Density of states near the Fermi level and Fermi velocity computed for a set of crystals of two elements

We calculated the density of states near the Fermi level and Fermi velocity of 11 crystals of two elements with RPBE. The runs were done in SIESTA. The table below collects the results. Before computing these properties, we relaxed each structure with PBE. The mean atomic mass follows from the composition. It is not an output of the calculations.

| crystal | structure | DOS within 0.2 eV of the Fermi level (states/eV per atom) | mean Fermi velocity (×10⁵ m/s) | mean atomic mass (u) |
|---|---|---|---|---|
| CuIr2 | I4/mmm | 1.01 | 3.574 | 149.3 |
| InNi3 | Cu3Au type | 0.99 | 2.312 | 72.7 |
| CoAg3 | P-6m2 | 0.71 | 4.563 | 95.6 |
| NiS | NiAs type | 0.68 | 3.238 | 45.4 |
| NbMo | CsCl type | 0.58 | 8.420 | 94.4 |
| WMo2 | Fmmm | 0.54 | 7.560 | 125.2 |
| NiSi | NiAs type | 0.45 | 7.057 | 43.4 |
| MoP | WC type | 0.40 | 6.079 | 63.5 |
| LiCd | Fd-3m | 0.33 | 10.397 | 59.7 |
| Ir2P | antifluorite | 0.31 | 9.576 | 138.5 |
| SiC | rock salt | 0.16 | 5.070 | 20.0 |

We observe an inverse trend between the density of states near the Fermi level and the Fermi velocity. Exceptions may occur. Compare NbMo with SiC. The density of states near the Fermi level is higher for NbMo (0.58 states/eV per atom against 0.16 states/eV per atom). The Fermi velocity is higher for NbMo (8.420 ×10⁵ m/s against 5.070 ×10⁵ m/s).

Among these crystals, the Fermi velocity is highest for LiCd (10.397 ×10⁵ m/s). It is lowest for InNi3 (2.312 ×10⁵ m/s). The mean Fermi velocity is 4.202 ×10⁵ m/s over the 3 crystals that contain nickel. It is 6.905 ×10⁵ m/s over the remaining crystals.